## Calculated distance to the site's neighbours and change in volume per atom of point defects in crystals that contain carbon

Listed below are 8 point defects in crystals that contain carbon with their distance to the site's neighbours and change in volume per atom, calculated in the chgnet package at the CHGNet 0.3.0+D3(BJ) level.

| crystal | crystal structure | defect | mean distance to neighbours (Å) | change in volume (%) |
|---|---|---|---|---|
| CuCSN | R3m | B-doped, cell of 52 atoms | 1.265 | −1.2 |
| CO2 | P4_12_12 | 25% B | 1.465 | 5.0 |
| TiSiC2 | P3m1 | Al-doped, cell of 48 atoms | 1.994 | 0.4 |
| SiSnC2 | P-4m2 | N-doped, cell of 32 atoms | 2.048 | −0.3 |
| Si4SnC5 | R3m | Sb-doped, cell of 30 atoms | 2.105 | 3.5 |
| SiC | P6_3mc | 3.12% P | 2.130 | 1.6 |
| Si6SnC7 | R3m | 14.3% B | 2.172 | 1.3 |
| CaBe2CS | P3m1 | P-doped, +1.2% biaxial strain in the (0001) plane, cell of 30 atoms | 2.193 | −0.2 |

No consistent trend connects the distance to the site's neighbours with the change in volume per atom here. A mean distance to the site's neighbours of 2.090 Å is found for the 5 crystals that contain silicon, compared with 1.641 Å for the rest. The distance to the site's neighbours is largest for P-doped CaBe2CS, at 2.193 Å, and smallest for B-doped CuCSN, at 1.265 Å.